I ran PBE calculations in VASP 6.6.1 for 15 crystals that contain aluminium. The table gives their volume per atom and maximum atomic spin moment.

```
crystal      structure  volume per atom (Å³)  max. spin moment of an atom (μB)
YAlFe             Amm2                  18.1                               2.0
Y6Mn7Al16       I4/mmm                  17.7                               3.0
Li3Al9CoSi5      P-62m                  16.1                               0.0
YAl10Fe2          Cmcm                  15.6                               0.0
ScAlCo            Amm2                  15.5                               0.3
MnAl12Co          Amm2                  15.2                               0.0
TiAlNiAg          P4mm                  14.9                               0.5
LuAl2Ni3        P6/mmm                  14.6                               0.0
Al5Co2Pd11        C2/m                  14.4                               1.5
Al5Co3Rh2        P-6m2                  14.0                               1.9
Hf3Mn8Al           R3m                  13.6                               1.3
Al2Ga2Fe7        P-6m2                  13.0                               2.3
AlNi3Cu          P2_13                  11.6                               0.0
Al4Ni15Sb       P4/mmm                  11.6                               0.0
MnAl3O6             R3                   9.2                               3.7
```

YAlFe comes out with the largest volume per atom, 18.1 Å³. At the other end is MnAl3O6, with 9.2 Å³. In this set, the maximum atomic spin moment doesn't follow the volume per atom in any clear direction. LuAl2Ni3 has a volume per atom of 14.6 Å³ and Al5Co2Pd11 one of 14.4 Å³, nearly the same. The maximum atomic spin moment is 0.0 μB for LuAl2Ni3 but 1.5 μB for Al5Co2Pd11.